Crystals that contain titanium: formation energy and shear modulus

This table gathers the formation energy and shear modulus of 10 crystals that contain titanium, all computed at the PET-MAD-S 1.6 level with UPET 0.3.1.

| crystal | formation energy (eV/atom) | shear modulus (GPa) |
|---|---|---|
| ZrHfTiRuN4 (Pm) | -1.39 | 131 |
| LaTiSi2 (Pmc2_1) | -0.54 | 40 |
| Hf2TiN2 (P2/m) | -1.59 | 111 |
| TiAg4Se4 (I-42m) | -0.49 | 11 |
| TiAlMo2C2 (P6_3/mmc) | -0.52 | 107 |
| TiCu4Pt (F-43m) | -0.31 | 73 |
| Ti3Cu2W (P4/mmm) | -0.04 | 37 |
| Ti6AlInC2 (Fm-3m) | -0.70 | 73 |
| TiMoSiC (R3m) | -0.52 | 100 |
| TiSiN2 (R-3m) | -1.11 | 214 |

Among these crystals, TiSiN2 has the highest shear modulus, at 214 GPa, and TiAg4Se4 the lowest, at 11 GPa. Broadly speaking, formation energy and shear modulus move in opposite directions in this table. The tendency does not hold everywhere. For TiAlMo2C2, the formation energy is -0.52 eV/atom, above the -0.70 eV/atom of Ti6AlInC2, but the shear modulus of TiAlMo2C2, 107 GPa, is higher than that of Ti6AlInC2, 73 GPa. TiSiN2 and Hf2TiN2 form another exception: TiSiN2 has the higher formation energy (-1.11 eV/atom against -1.59 eV/atom), yet its shear modulus of 214 GPa is higher than the 111 GPa of Hf2TiN2.